This table summarises the defect formation energy and outward shift of the neighbours of 16 point defects in crystals that contain niobium. Each value comes from a MACE-MPA-0 calculation run in MACE.

| crystal | crystal structure | defect | defect formation energy (eV) | mean outward shift of neighbours (Å) |
|---|---|---|---|---|
| TiNbAl2Ru4 | P4/mmm | Nb vacancy, cell of 31 atoms | 4.390 | −0.03 |
| Nb3Ge | Pm-3n | Ge vacancy, cell of 31 atoms | 4.031 | 0.02 |
| Hf3Ti2NbN6 | Amm2 | Hf vacancy (site 1 of 3), cell of 23 atoms | 3.769 | 0.07 |
| Nb4AsP3 | Pmm2 | P vacancy (site 3 of 3), cell of 31 atoms | 3.525 | 0.03 |
| Ta2NbN3 | R32 | N vacancy, cell of 23 atoms | 3.465 | −0.01 |
| NbAlRu2 | P4/mmm | Al vacancy, cell of 31 atoms | 3.385 | 0.01 |
| Nb2W3Mo2 | R3m | W vacancy (next to 4 Mo, 4 Nb and 6 W), cell of 27 atoms | 3.311 | −0.02 |
| TiTaNb2N4 | P3m1 | Ta vacancy, cell of 31 atoms | 2.495 | 0.07 |
| Nb4P3C | P3m1 | Nb vacancy (site 7 of 8), cell of 47 atoms | 2.140 | −0.15 |
| Ti3NbN4 | P4/mmm | N vacancy (next to 1 Nb and 5 Ti), cell of 31 atoms | 2.052 | 0.05 |
| TaNbN2 | P-6 | Ta vacancy (3-fold site), cell of 35 atoms | 1.936 | 0.04 |
| Nb4Sn3 | I4/mmm | Sn vacancy (14-fold site), cell of 34 atoms | 1.521 | −0.04 |
| HfTiNbN3 | I4mm | Nb-on-Ti antisite, cell of 30 atoms | 1.287 | 0.07 |
| Nb6BC3 | Amm2 | C vacancy (next to 1 B), cell of 29 atoms | 1.018 | −0.11 |
| Nb3Pb | Pm-3n | Nb-on-Pb antisite, cell of 32 atoms | −0.940 | −0.08 |
| KNb2CuO6 | R32 | Cu vacancy, cell of 39 atoms | −1.195 | 0.30 |

The outward shift of the neighbours does not appear to follow the defect formation energy in any consistent way here. At 4.390 eV, the defect formation energy of the Nb vacancy in TiNbAl2Ru4 is the highest in the set. At the other end, the Cu vacancy in KNb2CuO6 has a defect formation energy of −1.195 eV.

The defects are neutral, and their energies are for atoms exchanged with the pure elements.